**Crystals of space group C2 that contain fluorine, calculated maximum atomic spin moment and band gap on the k-point mesh**

This table holds calculated maximum atomic spin moment and band gap on the k-point mesh for 11 crystals of space group C2 that contain fluorine. The calculations used PBE+U and were run in VASP. A gap below 0.1 eV counts as zero.

| crystal | max. spin moment of an atom (μB) | gap on the k-point mesh (eV) |
|---|---|---|
| SrMnCuF7 | 3.84 | 0.8 |
| V4Co2O9F3 | 2.68 | 1.1 |
| Na2Co2O3F2 | 2.93 | 1.2 |
| BaGaCoF7 | 2.79 | 3.5 |
| Cs4CdCo3F12 | 2.79 | 3.1 |
| NaMgCoF6 | 3.27 | 2.0 |
| SrCrCoF7 | 2.91 | 3.1 |
| V2Cr2O5F7 | 2.70 | 0.9 |
| Cs3Fe2NiF9 | 3.77 | 3.9 |
| CsRb2Co3F9 | 2.80 | 3.0 |
| Co2PbF10 | 3.19 | 1.8 |

No clear link between the maximum atomic spin moment and the band gap on the k-point mesh is seen here. SrMnCuF7 and V4Co2O9F3 mark the two ends of the maximum atomic spin moment range. The value is 3.84 μB for SrMnCuF7 and 2.68 μB for V4Co2O9F3. Splitting the table, the 8 crystals that contain cobalt average 2.92 μB in maximum atomic spin moment. The others average 3.44 μB. Na2Co2O3F2 and SrCrCoF7 are close in maximum atomic spin moment (2.93 μB, 2.91 μB) but not in band gap on the k-point mesh (1.2 eV, 3.1 eV).